# Computed defect formation energy and maximum gap near the Fermi level of point defects in crystals that contain cadmium

We calculated defect formation energy and maximum gap near the Fermi level for 11 point defects in crystals that contain cadmium. The method was LDA. The program was GPAW 26.7.0. The results are listed below.

```
crystal,crystal structure,defect,defect formation energy (eV),max. gap near the Fermi level (eV)
Lu2CdS4,spinel,"Cd-on-S antisite, cell of 28 atoms",4.54,1.2
Mg2Zn3CdS6,P3m1,"Zn vacancy (site 3 of 3), cell of 35 atoms",4.32,1.8
MgCdS2,P3m1,"S vacancy (next to 1 Cd and 3 Mg), cell of 35 atoms",3.71,1.9
Zn2Cd2SeS3,Pmm2,"S vacancy (next to 2 Cd and 2 Zn), cell of 31 atoms",3.24,1.6
MgCdTe2,P3m1,"Cd vacancy, cell of 35 atoms",2.88,1.3
MgZn4CdO6,P3m1,"O vacancy (site 1 of 6), cell of 35 atoms",2.18,1.1
Cd5HgTe6,P3m1,"Te-on-Cd antisite (site 5 of 5), cell of 36 atoms",2.17,0.2
Zn2CdHg2Te5,Cm,"Te vacancy (next to 2 Hg and 2 Zn), cell of 29 atoms",2.10,0.8
ZnCdSe2,P-4m2,"H interstitial, cell of 33 atoms",2.01,0.7
CdHgSeS,R3m,"Se vacancy, cell of 27 atoms",1.57,1.0
Cd2TeS,P3m1,"H interstitial, cell of 37 atoms",1.12,0.3
```

The maximum gap near the Fermi level ranges from 0.2 eV for the Te-on-Cd antisite in Cd5HgTe6 to 1.9 eV for the S vacancy in MgCdS2. Crystals with a higher defect formation energy mostly have a larger maximum gap near the Fermi level as well. The Te-on-Cd antisite in Cd5HgTe6 and the Se vacancy in CdHgSeS are one exception to this. The defect formation energy of the Te-on-Cd antisite in Cd5HgTe6 is higher (2.17 eV against 1.57 eV). Its maximum gap near the Fermi level is smaller (0.2 eV against 1.0 eV). Only neutral defects are included. The reservoir for exchanged atoms is the pure elements.